A comparison of volume per atom and minimum direct gap in crystals that contain phosphorus

This section looks at 15 crystals that contain phosphorus. For each of them, the volume per atom and minimum direct gap were calculated with r2SCAN+rVV10, using VASP.

| crystal | volume per atom (Å³) | minimum direct gap (eV) |
|---|---|---|
| AlPO4 (I-4) | 14.761 | 6.52 |
| AlPS4 (I-4) | 22.003 | 2.99 |
| B3PN2 (R32) | 12.498 | 2.40 |
| Mn2P2Se3S3 (R3) | 21.832 | 1.74 |
| Al4As3P (Pc) | 22.114 | 1.71 |
| NiPS3 (C2/m) | 18.445 | 1.65 |
| ScPbPBr2 (P-6m2) | 36.481 | 1.32 |
| Ga4As3P (Pc) | 21.881 | 1.30 |
| Ga3InAsP3 (P3m1) | 22.009 | 1.06 |
| GaBP2 (Aem2) | 19.713 | 0.96 |
| Ga3SbP2 (I-4m2) | 22.656 | 0.80 |
| Ca3AsP (Pm-3m) | 31.302 | 0.59 |
| Ga3Sb2P (Imm2) | 25.416 | 0.53 |
| In5Sb2P3 (Cm) | 28.875 | 0.26 |
| In4SbAsP2 (Pmm2) | 28.289 | 0.25 |

- When the crystals are compared, those with a larger volume per atom usually show a smaller minimum direct gap, though there may be exceptions.
- An exception is Al4As3P: its volume per atom is larger than that of GaBP2 (22.114 Å³ against 19.713 Å³), yet its minimum direct gap is larger (1.71 eV against 0.96 eV).
- AlPS4 and NiPS3 also go against the tendency. Although AlPS4 has a larger volume per atom than NiPS3, at 22.003 Å³ versus 18.445 Å³, the minimum direct gap of AlPS4 is larger, with 2.99 eV against 1.65 eV for NiPS3.
- AlPO4 has the largest minimum direct gap in the table (6.52 eV), while the smallest minimum direct gap belongs to In4SbAsP2 (0.25 eV).